This table lists the density, mean nearest-neighbour distance, elastic constant C12 and longitudinal speed of sound of 19 crystals of space group P6/mmm. All values were calculated with PET-OMAD-S in UPET.

```
crystal   density (g/cm³)  mean nearest-neighbour distance (Å)  C12 (GPa)  longitudinal speed of sound (km/s)
Sb                   7.21                               3.0845       76.8                               3.418
Sn                   7.37                               3.0052       65.9                               3.536
SrGa2Au3            11.33                               2.7639       55.9                               3.260
LiPt5               15.85                               2.6888      123.5                               4.378
TaAl2                8.16                               2.6431      117.7                               5.117
CdCu5                8.80                               2.4818       92.3                               4.567
ScBe5                2.43                               2.2515       57.1                               9.752
ZrBe5                3.68                               2.2398       86.5                               8.136
HfBe5                6.15                               2.2267       85.1                               6.452
ZnBe5                3.32                               2.1852       72.6                               8.186
YB2                  5.17                               2.1559       50.5                               8.107
Y3ZrB8               5.43                               2.1126       58.0                               8.370
MgB2                 2.68                               2.0089       77.5                              10.841
NbB2                 6.96                               2.0017       99.3                               8.462
Mg3TiB8              3.13                               1.9917       72.3                              10.941
TiNbB4               5.84                               1.9736       59.5                               9.630
HfAl3B8              5.42                               1.9521      122.4                               8.019
WO3                  6.40                               1.9044       86.0                               7.128
WMoO6                5.20                               1.8999       83.4                               7.751
```

Which crystal has the highest longitudinal speed of sound? It is Mg3TiB8, at 10.941 km/s. The lowest belongs to SrGa2Au3, at 3.260 km/s. The density and the longitudinal speed of sound tend to move in opposite directions in this table. A crystal with a higher density will most often have a lower longitudinal speed of sound. A few may break the pattern. The trend does not hold for every pair. Compare NbB2 with WMoO6. The density of NbB2 is 6.96 g/cm³, that of WMoO6 is 5.20 g/cm³. But the longitudinal speed of sound of NbB2 is higher, at 8.462 km/s against 7.751 km/s. The mean longitudinal speed of sound is 9.196 km/s for the 7 crystals that contain boron. It is 5.973 km/s for the others in the table.